### Worked example: mean nearest-neighbour distance, cohesive energy and density of crystals that contain carbon

Using the unnamed code with AFQMC, mean nearest-neighbour distance, cohesive energy and density were computed for 6 crystals that contain carbon, and these values make up the table below. The mean atomic mass is not a calculated result: it follows directly from the formula.

```
crystal,structure,mean nearest-neighbour distance (Å),cohesive energy (eV/atom),density (g/cm³),mean atomic mass (u)
Be2C,antifluorite,1.874,5.18,2.5,10.0
Mg2C,antifluorite,2.353,3.41,2.5,20.2
MgBeC,half-Heusler,2.132,4.06,2.5,15.1
SiC,zinc blende,1.888,6.47,3.2,20.0
GeC,zinc blende,1.979,5.46,5.9,42.3
SnC,zinc blende,2.177,4.81,6.8,65.4
```

If the rows are compared pairwise, the one with the higher density usually also has the higher mean atomic mass. Compare SiC with Mg2C. With 3.2 g/cm³ against 2.5 g/cm³, SiC has the higher density, and still its mean atomic mass is lower: 20.0 u against 20.2 u. Although its atoms are heavier, Mg2C is the less dense of the two. The reason is that they take up more room: the volume per atom is 13.37 Å³ for Mg2C against 10.36 Å³ for SiC, and density is the mean atomic mass divided by the volume per atom. Along SiC 3.2 g/cm³, GeC 5.9 g/cm³, SnC 6.8 g/cm³, where one element moves down its group, the density goes up with each step. Splitting the table helps. For the 3 crystals that have the zinc-blende structure, the mean density is 5.3 g/cm³, and for the remaining ones it is 2.5 g/cm³.